# Results for maximum atomic spin moment and density of states near the Fermi level of point defects in crystals that contain manganese

Below, 7 point defects in crystals that contain manganese are listed together with their maximum atomic spin moment and density of states near the Fermi level, which were obtained from PBE calculations in VASP.

```json
[
  {"crystal": "MnCrTl2Cl6", "crystal structure": "P4/mmm", "defect": "8.33% O", "max. spin moment of an atom (μB)": 4.43, "DOS within 0.4 eV of the Fermi level (states/eV per atom)": 0.2},
  {"crystal": "Mn3PdTe4", "crystal structure": "C2/m", "defect": "Li-doped, cell of 32 atoms", "max. spin moment of an atom (μB)": 3.84, "DOS within 0.4 eV of the Fermi level (states/eV per atom)": 0.5},
  {"crystal": "MnPtSb", "crystal structure": "half-Heusler", "defect": "Mn vacancy, cell of 23 atoms", "max. spin moment of an atom (μB)": 3.81, "DOS within 0.4 eV of the Fermi level (states/eV per atom)": 0.4},
  {"crystal": "MnNi2Sb", "crystal structure": "Heusler", "defect": "12.5% Li", "max. spin moment of an atom (μB)": 3.64, "DOS within 0.4 eV of the Fermi level (states/eV per atom)": 0.5},
  {"crystal": "MnInNi2", "crystal structure": "Heusler", "defect": "Mn-on-Ni antisite, cell of 32 atoms", "max. spin moment of an atom (μB)": 3.58, "DOS within 0.4 eV of the Fermi level (states/eV per atom)": 0.7},
  {"crystal": "Mn2AlInGe2", "crystal structure": "P4mm", "defect": "25% Si", "max. spin moment of an atom (μB)": 2.08, "DOS within 0.4 eV of the Fermi level (states/eV per atom)": 0.5},
  {"crystal": "Mn6FeCu", "crystal structure": "Pm-3", "defect": "Fe-on-Cu antisite, cell of 32 atoms", "max. spin moment of an atom (μB)": 1.52, "DOS within 0.4 eV of the Fermi level (states/eV per atom)": 1.6}
]
```

- Of all entries, MnCrTl2Cl6 with 8.33% O has the largest maximum atomic spin moment, at 4.43 μB, while the Fe-on-Cu antisite in Mn6FeCu has the smallest, at 1.52 μB.
- Crystals with a larger maximum atomic spin moment tend to have a lower density of states near the Fermi level.
- An exception is found in Li-doped Mn3PdTe4 and the Mn vacancy in MnPtSb: the maximum atomic spin moment of Li-doped Mn3PdTe4 is larger (3.84 μB against 3.81 μB), yet its density of states near the Fermi level is higher (0.5 states/eV per atom against 0.4 states/eV per atom).